Data memo: effective electron mass, effective hole mass and density of crystals that contain lead

For each of 13 crystals that contain lead, the effective electron mass, effective hole mass and density were calculated with PBEsol using VASP and are given in the table below.

```
crystal                     electron mass (mₑ)  hole mass (mₑ)  density (g/cm³)
RbPbBr3 (cubic perovskite)                 0.2            0.13            4.390
ZrPbSeO2 (P4/mmm)                          0.1            0.17            7.307
Mg2Pb4TeSe4S (Amm2)                        0.2            0.18            7.012
MgPb3Se2S2 (Cm)                            0.2            0.19            7.201
Cs2Pb2Br5Cl (Fmm2)                         0.2            0.22            4.839
MgPbSe2 (P6_3mc)                           0.7            0.52            5.120
ScTaPb2O6 (Imm2)                           0.3            0.54            9.004
Cs2CdPbCl6 (Fm-3m)                         0.3            0.57            4.190
CaTiPb2O6 (P4mm)                           0.4            0.70            7.104
Ta2PbBi2O9 (I4/mmm)                        0.4            0.84            9.982
CdGePbS4 (I-4)                             1.1            0.91            4.543
Pb5Te2SeS2 (R3m)                           0.7            1.10            7.574
BaPb3F8 (Pm-3m)                            1.0            3.58            7.173
```

The effective hole mass does not follow the density in any clear way here. The density is highest for Ta2PbBi2O9, at 9.982 g/cm³, and lowest for Cs2CdPbCl6, at 4.190 g/cm³. The density of ZrPbSeO2, 7.307 g/cm³, is close to that of BaPb3F8, 7.173 g/cm³. Their effective hole masses differ clearly: 0.17 mₑ against 3.58 mₑ.